# Crystals that contain selenium: transverse speed of sound, mean nearest-neighbour distance, Young's modulus and Poisson's ratio

The table lists the transverse speed of sound, mean nearest-neighbour distance, Young's modulus and Poisson's ratio of 9 crystals that contain selenium. All values were calculated with Stillinger-Weber in LAMMPS 22 Jul 2025.

```json
[
  {"crystal": "Zn3CdTeSe2S", "structure": "Pmm2", "transverse speed of sound (km/s)": 2.6, "mean nearest-neighbour distance (Å)": 2.456, "Young's modulus (GPa)": 88.85, "Poisson's ratio": 0.293},
  {"crystal": "ZnCd4HgSe5S", "structure": "P1", "transverse speed of sound (km/s)": 2.3, "mean nearest-neighbour distance (Å)": 2.531, "Young's modulus (GPa)": 77.22, "Poisson's ratio": 0.273},
  {"crystal": "Cd4SeS3", "structure": "P-43m", "transverse speed of sound (km/s)": 2.8, "mean nearest-neighbour distance (Å)": 2.543, "Young's modulus (GPa)": 95.21, "Poisson's ratio": 0.232},
  {"crystal": "Cd3HgSe2S2", "structure": "Pmm2", "transverse speed of sound (km/s)": 2.3, "mean nearest-neighbour distance (Å)": 2.566, "Young's modulus (GPa)": 80.50, "Poisson's ratio": 0.268},
  {"crystal": "Cd6TeSeS4", "structure": "C222", "transverse speed of sound (km/s)": 2.6, "mean nearest-neighbour distance (Å)": 2.568, "Young's modulus (GPa)": 85.58, "Poisson's ratio": 0.246},
  {"crystal": "Cd4TeSeS2", "structure": "P3m1", "transverse speed of sound (km/s)": 2.4, "mean nearest-neighbour distance (Å)": 2.574, "Young's modulus (GPa)": 76.65, "Poisson's ratio": 0.259},
  {"crystal": "Hg4TeSe2S", "structure": "Pm", "transverse speed of sound (km/s)": 1.5, "mean nearest-neighbour distance (Å)": 2.604, "Young's modulus (GPa)": 48.57, "Poisson's ratio": 0.344},
  {"crystal": "Cd4Te2SeS", "structure": "Cm", "transverse speed of sound (km/s)": 2.1, "mean nearest-neighbour distance (Å)": 2.643, "Young's modulus (GPa)": 64.48, "Poisson's ratio": 0.277},
  {"crystal": "Cd10Te8SeS", "structure": "Pm", "transverse speed of sound (km/s)": 1.9, "mean nearest-neighbour distance (Å)": 2.724, "Young's modulus (GPa)": 56.73, "Poisson's ratio": 0.291}
]
```

Of all crystals listed, Cd4SeS3 has the highest transverse speed of sound (2.8 km/s). Hg4TeSe2S has the lowest transverse speed of sound (1.5 km/s). Sorting by transverse speed of sound roughly sorts the crystals by Young's modulus as well. Where the transverse speed of sound is higher, the Young's modulus is usually higher. An example against the trend is Cd4TeSeS2. Its transverse speed of sound of 2.4 km/s exceeds the 2.3 km/s of Cd3HgSe2S2. Its Young's modulus of 76.65 GPa is nonetheless lower than that of Cd3HgSe2S2, which is 80.50 GPa. Splitting the table helps here. The 3 crystals that contain mercury average 2.0 km/s in transverse speed of sound, and the rest average 2.4 km/s.